Crystals that contain titanium and their net spin moment per atom, density of states near the Fermi level and degree of spin polarisation near the Fermi level

We calculated net spin moment per atom, density of states near the Fermi level and degree of spin polarisation near the Fermi level for 9 crystals that contain titanium with r2SCAN, using VASP, and put the results in the table below. For the structures, we started from ones relaxed with PBEsol. Just to be clear, the mean atomic mass comes from the formula, not from the calculations.

```
crystal             mean atomic mass (u)  net moment per atom (μB)  DOS within 0.2 eV of the Fermi level (states/eV per atom)  degree of spin polarisation (%)
TiCo4W (F-43m)                        78                     1.084                                                        0.7                             12.4
Ti3Ta2Co4Cu (P4mm)                    80                     0.472                                                        0.6                             35.8
HfTiCrN3 (Imm2)                       53                     0.355                                                        0.3                             23.7
TiMoS4 (P-4m2)                        45                     0.334                                                        0.2                             92.9
TiSi2SnC2 (Imm2)                      41                     0.224                                                        0.4                             43.6
Ti3Ta3C4 (P3m1)                       73                     0.197                                                        0.4                             10.0
Hf2Ti2N3 (R3m)                        71                     0.114                                                        0.3                             26.5
LaSc2TiO6 (P-3m1)                     37                     0.100                                                        0.4                             99.3
La2TiGaO6 (P4/mmm)                    49                     0.071                                                        0.3                             63.8
```

Crystals with a higher degree of spin polarisation near the Fermi level mostly have a lower mean atomic mass. It doesn't hold for Ti3Ta2Co4Cu compared with HfTiCrN3. Its degree of spin polarisation near the Fermi level is higher (35.8 % against 23.7 %), yet its mean atomic mass, at 80 u, is higher than that of HfTiCrN3, at 53 u. The range of degree of spin polarisation near the Fermi level runs from 10.0 % for Ti3Ta3C4 up to 99.3 % for LaSc2TiO6.